## Results for crystals that contain zinc, effective electron mass and band gap

I calculated the effective electron mass and band gap of 19 crystals that contain zinc with PBE in CP2K 2026.2. The results are in the table. These values rest on structures relaxed with PBEsol. The mean atomic mass column comes from the formula, not from the calculations.

```
crystal,structure,electron mass (mₑ),mean atomic mass (u),band gap (eV)
ZnIn4CdSe8,C2,0.105,91,0.85
ZnO,wurtzite,0.145,41,0.80
ZnIn4CdO8,F-43m,0.175,55,1.17
K8ZnHgAs2P2,Pm,0.269,56,0.93
Mg3Zn2O5,R-3m,0.294,28,2.83
ZnSiO3,R32,0.319,28,3.22
HfZn4SiO8,I-4,0.341,43,2.50
ZnCdH2F2,Cmmm,0.342,36,0.92
MgZn3Si4N8,P1,0.345,28,3.52
Sc4ZnCdO8,F-43m,0.396,35,3.14
HfZnO3,R3c,0.403,58,3.66
Cs3ZnCl5,I4/mcm,0.428,71,4.49
MgZnH2F2,Cmmm,0.441,22,1.06
La2ZnSnO6,P4/mmm,0.553,56,0.88
Zn3SnO4,Cm,0.617,47,0.77
SrZnH2F2,Cmmm,0.700,32,0.75
ZrZnN2,Ima2,0.879,46,0.92
ZnSeO3,Pbca,0.938,38,4.06
Sc4ZnCdSe8,C2,1.323,71,1.87
```

Across these crystals, the band gap says little about the effective electron mass. The 3 crystals that contain selenium have a mean effective electron mass of 0.789 mₑ. For the others the mean is 0.415 mₑ.

Band gaps from PBE usually fall below the measured values.